Below are the electron affinity and surface energy of 15 films that contain sulfur. The values are results of LDA calculations carried out with CP2K.

```json
[
  {"crystal": "LaSO(110)", "crystal structure": "Cmce", "film": "5.4 Å", "electron affinity (eV)": 2.07, "surface energy (J/m²)": 1.19},
  {"crystal": "Bi2SO2(100)", "crystal structure": "I4/mmm", "film": "7.6 Å", "electron affinity (eV)": 3.81, "surface energy (J/m²)": 0.69},
  {"crystal": "CdS(10-10)", "crystal structure": "NiAs type", "film": "13.2 Å", "electron affinity (eV)": 5.37, "surface energy (J/m²)": 0.69},
  {"crystal": "CdBiS2Cl(001)", "crystal structure": "Pnma", "film": "18.8 Å", "electron affinity (eV)": 4.36, "surface energy (J/m²)": 0.59},
  {"crystal": "Ge2TeS(010)", "crystal structure": "Cm", "film": "6.0 Å", "electron affinity (eV)": 4.31, "surface energy (J/m²)": 0.51},
  {"crystal": "PbS(110)", "crystal structure": "rock salt", "film": "12.5 Å", "electron affinity (eV)": 3.81, "surface energy (J/m²)": 0.50},
  {"crystal": "HgSO4(100)", "crystal structure": "Pmn2_1", "film": "16.4 Å", "electron affinity (eV)": 6.37, "surface energy (J/m²)": 0.48},
  {"crystal": "Cd2SeS(11-20)", "crystal structure": "P3m1", "film": "6.3 Å", "electron affinity (eV)": 4.20, "surface energy (J/m²)": 0.46},
  {"crystal": "CdZnS2(11-20)", "crystal structure": "R3m", "film": "3.9 Å", "electron affinity (eV)": 3.75, "surface energy (J/m²)": 0.45},
  {"crystal": "Zn3Cd2Se2S3(11-20)", "crystal structure": "R3m", "film": "7.9 Å", "electron affinity (eV)": 4.07, "surface energy (J/m²)": 0.44},
  {"crystal": "AlTlSeS(11-20)", "crystal structure": "R3m", "film": "5.5 Å", "electron affinity (eV)": 3.65, "surface energy (J/m²)": 0.43},
  {"crystal": "SnPb2S3(010)", "crystal structure": "Immm", "film": "8.8 Å", "electron affinity (eV)": 3.82, "surface energy (J/m²)": 0.39},
  {"crystal": "CdHgSeS(11-20)", "crystal structure": "R3m", "film": "8.4 Å", "electron affinity (eV)": 4.67, "surface energy (J/m²)": 0.37},
  {"crystal": "Ge3TeSeS(010)", "crystal structure": "Cm", "film": "4.0 Å", "electron affinity (eV)": 4.04, "surface energy (J/m²)": 0.37},
  {"crystal": "Hg2TeS(11-20)", "crystal structure": "R3m", "film": "4.4 Å", "electron affinity (eV)": 3.98, "surface energy (J/m²)": 0.20}
]
```

- The surface energy ranges from 0.20 J/m² for Hg2TeS(11-20) to 1.19 J/m² for LaSO(110).
- No clear relation between the surface energy and the electron affinity can be seen in this table.
- Averaged over the 3 crystals that contain oxygen, the surface energy is 0.79 J/m², compared with 0.45 J/m² for the remaining crystals.